Here we turn to 7 crystals of the Cu3Au type. Their Fermi velocities, as calculated with PBE+D3(BJ) in GPAW, are listed in the table that follows. All crystal structures had first been relaxed with PBE, and the calculations were then carried out on those structures. Only the mean atomic mass stands apart from the calculated values, because it is determined by the formula.

\begin{tabular}{lrr}
\hline
crystal & mean atomic mass (u) & mean Fermi velocity (×10⁵ m/s) \\
\hline
Al3Ag & 47 & 12.93 \\
LiAl3 & 22 & 11.97 \\
MgCd3 & 90 & 11.86 \\
LuGa3 & 96 & 8.05 \\
LuIn3 & 130 & 7.91 \\
LuAl3 & 64 & 7.02 \\
LuTl3 & 197 & 6.88 \\
\hline
\end{tabular}

In most cases, a crystal with a higher mean atomic mass has a lower Fermi velocity, though this should be read as a tendency rather than a strict rule. LuGa3 is one case that doesn't fit. Its mean atomic mass of 96 u is higher than the 64 u of LuAl3. Its Fermi velocity of 8.05 ×10⁵ m/s is higher than the 7.02 ×10⁵ m/s of LuAl3. Among the crystals, 4 contain lutetium. Their Fermi velocity averages 7.46 ×10⁵ m/s, and that of the others averages 12.25 ×10⁵ m/s. Consider LuAl3 7.02 ×10⁵ m/s, LuGa3 8.05 ×10⁵ m/s, LuIn3 7.91 ×10⁵ m/s, LuTl3 6.88 ×10⁵ m/s. Here one element moves down its group of the periodic table, and the Fermi velocity goes up at some steps and down at others. Of the crystals in the table, Al3Ag has the highest Fermi velocity, 12.93 ×10⁵ m/s, and LuTl3 the lowest, 6.88 ×10⁵ m/s.